The workflow computed density of states near the Fermi level and maximum atomic spin moment for 8 point defects in crystals that contain palladium. It used WC as the method and FLEUR MaX-R8.1 as the program. The results are collected in the following table. The calculations start from structures that had already been relaxed with PBEsol.

```
crystal    crystal structure                        defect  DOS within 0.4 eV of the Fermi level (states/eV per atom)  max. spin moment of an atom (μB)
LiMnPd2              Heusler  Li vacancy, cell of 31 atoms                                                       0.34                               3.8
TiZnPd2               P4/mmm                        25% Mn                                                       0.68                               3.9
FeCoNiPd                Pmmm                        25% Cu                                                       0.77                               2.9
Fe2NiPd               P4/mmm                        25% Co                                                       0.85                               2.7
Fe3Pd3Pt2              P-4m2                        25% Zn                                                       0.87                               3.0
Co2Pd                 I4/mmm                        20% Cu                                                       0.99                               1.7
FePd3             Cu3Au type    Au-doped, cell of 32 atoms                                                       1.03                               3.3
Ni2Pd                   Immm                        25% Pt                                                       1.47                               0.8
```

The density of states near the Fermi level ranges from 0.34 states/eV per atom for the Li vacancy in LiMnPd2 to 1.47 states/eV per atom for Ni2Pd with 25% Pt. As a rule, the maximum atomic spin moment is smaller in crystals whose density of states near the Fermi level is higher. Compare Au-doped FePd3 with Fe2NiPd with 25% Co. The density of states near the Fermi level is 1.03 states/eV per atom for Au-doped FePd3 and 0.85 states/eV per atom for Fe2NiPd with 25% Co, so it is higher for Au-doped FePd3. The maximum atomic spin moment is 3.3 μB for Au-doped FePd3 and 2.7 μB for Fe2NiPd with 25% Co, which is larger for Au-doped FePd3.